The table lists the maximum shift of a host atom and defect formation energy of 9 point defects in crystals that contain platinum, calculated with PET-OMat-S in UPET 0.3.1.

```
crystal     crystal structure                                                                         defect  max. shift of a host atom (Å)  defect formation energy (eV)
Pd2Pt2SiGe               Pmmm                                            Pt-on-Si antisite, cell of 24 atoms                          0.384                         2.861
In4AuPt                  R-3m                                                   Au vacancy, cell of 23 atoms                          0.151                         1.373
MnPtSb           half-Heusler                                              Sb interstitial, cell of 25 atoms                          2.575                         2.012
AgAu2Pt3                 Amm2                                               B interstitial, cell of 37 atoms                          0.133                        -0.082
Al2PtRh                P4/mmm  Rh-on-Pt antisite, −2.25% biaxial strain in the (001) plane, cell of 32 atoms                          0.026                        -0.226
BaPtSi3                  I4mm                                              Pt interstitial, cell of 26 atoms                          0.866                         0.919
NiPtSi           half-Heusler                                                   Ni vacancy, cell of 23 atoms                          0.038                         1.114
PdPtSi2                Pmn2_1                                            Pd-on-Pt antisite, cell of 32 atoms                          0.038                         0.313
Ni3Pt              Cu3Au type                                               C interstitial, cell of 33 atoms                          0.060                         0.463
```

- In most cases, a crystal with a larger maximum shift of a host atom also shows a higher defect formation energy.
- The B interstitial in AgAu2Pt3 runs against this tendency: its maximum shift of a host atom is larger than that of the Ni vacancy in NiPtSi (0.133 Å against 0.038 Å), yet its defect formation energy is lower (-0.082 eV against 1.114 eV).
- The defect formation energy ranges from -0.226 eV for the Rh-on-Pt antisite in Al2PtRh to 2.861 eV for the Pt-on-Si antisite in Pd2Pt2SiGe.